Volume per atom and formation energy of crystals of space group Pmn2_1

The table lists the volume per atom and formation energy of 15 crystals of space group Pmn2_1, calculated with LDA in SIESTA 5.4.2. Unlike the other columns, the mean atomic mass is fixed by the formula alone.

| crystal | mean atomic mass (u) | volume per atom (Å³) | formation energy (eV/atom) |
|---|---|---|---|
| GaAlN2 | 31 | 10.69 | -1.44 |
| ZrPtSi2 | 86 | 15.22 | -0.80 |
| ZrWSe4 | 98 | 21.42 | -0.78 |
| HfWSe4 | 113 | 21.21 | -0.76 |
| PdIrSi2 | 89 | 14.02 | -0.72 |
| NbCo2MoSi2 | 60 | 12.42 | -0.71 |
| NiPtSi2 | 77 | 13.22 | -0.64 |
| Cu2ZnSnS4 | 55 | 18.97 | -0.59 |
| NbBiSe4 | 103 | 25.26 | -0.52 |
| NiPtSiGe | 89 | 13.86 | -0.48 |
| TiNiGe2 | 63 | 14.09 | -0.37 |
| NbWTe4 | 131 | 24.95 | -0.24 |
| PtWSe4 | 116 | 20.27 | -0.22 |
| Ga2In4Sb3As3 | 99 | 29.00 | -0.14 |
| WMoTe4 | 132 | 24.60 | -0.13 |

There is a tendency for the mean atomic mass to be higher when the volume per atom is larger. Cu2ZnSnS4 and NiPtSiGe go against this tendency. Cu2ZnSnS4 has the larger volume per atom (18.97 Å³ against 13.86 Å³), yet its mean atomic mass is lower: 55 u against 89 u.